Crystals of three elements, calculated density of states near the Fermi level, shear modulus, band gap and volume per atom

Each row gives density of states near the Fermi level, shear modulus, band gap and volume per atom for one of 6 crystals of three elements. The numbers were calculated with r2SCAN+SOC, using the unnamed code.

```
crystal           DOS within 0.2 eV of the Fermi level (states/eV per atom)  shear modulus (GPa)  band gap (eV)  volume per atom (Å³)
PdRuSi2 (P4/mmm)                                                        0.4                 52.4            0.0                 13.18
Na2CdGe (F-43m)                                                         0.0                 19.6            0.0                 20.98
PdMoSi2 (P4/mmm)                                                        0.5                 24.6            0.0                 13.90
Y2Al5In (I4/mmm)                                                        0.3                 65.0            0.0                 20.01
AlIn2Sb3 (P-3m1)                                                        0.5                 17.7            0.0                 26.65
Y2InPb5 (I4/mmm)                                                        0.5                 13.9            0.0                 27.93
```

In this table, the shear modulus tends to drop as the volume per atom rises. Y2Al5In and PdRuSi2 go against this tendency. Y2Al5In has the larger volume per atom (20.01 Å³ against 13.18 Å³), but its shear modulus is higher (65.0 GPa against 52.4 GPa).